**Crystals of three elements: effective electron masses**

With Elk, the effective electron masses were computed at the PW91 level for 11 crystals of three elements, which are collected in the following table. Relaxed structures from PBEsol served as input for the calculations reported here. The mean atomic mass listed in the table follows from the formula of each crystal rather than from the computed results.

| crystal | structure | mean atomic mass (u) | electron mass (mₑ) |
|---|---|---|---|
| CsRb3H4 | Pm-3m | 49.17 | 0.5 |
| ScInN2 | P4/mmm | 46.95 | 0.1 |
| Cs3RbH4 | Pm-3m | 61.03 | 0.5 |
| Al2SbAs | P3m1 | 62.66 | 0.1 |
| Al3As2P | P3m1 | 43.63 | 0.3 |
| BaClF | P4/nmm | 63.93 | 0.6 |
| GaAlP2 | P3m1 | 39.66 | 0.3 |
| TiNiSi | half-Heusler | 44.88 | 0.9 |
| LaScO3 | P3m1 | 46.37 | 1.1 |
| BaTiO3 | P4mm | 46.64 | 0.6 |
| BaSnO3 | cubic perovskite | 60.81 | 0.2 |

In this table, the mean atomic mass does not follow the effective electron mass in any clear way. When the table is divided into the 3 crystals that contain aluminium and the rest, mean values of the effective electron mass of 0.2 mₑ and 0.6 mₑ are found.